Below are the formation energy and lattice parameter a of 6 crystals with the zinc-blende structure that contain oxygen. All values were calculated with PBEsol using GPAW 26.7.0.

| crystal | formation energy (eV/atom) | a (Å) |
|---|---|---|
| MgO | −2.61 | 4.580 |
| SrO | −2.60 | 5.556 |
| ZnO | −1.46 | 4.551 |
| CdO | −1.00 | 5.048 |
| CuO | −0.41 | 4.472 |
| RbO | −0.26 | 6.207 |

Knowing the formation energy of a crystal in this table tells us little about its lattice parameter a.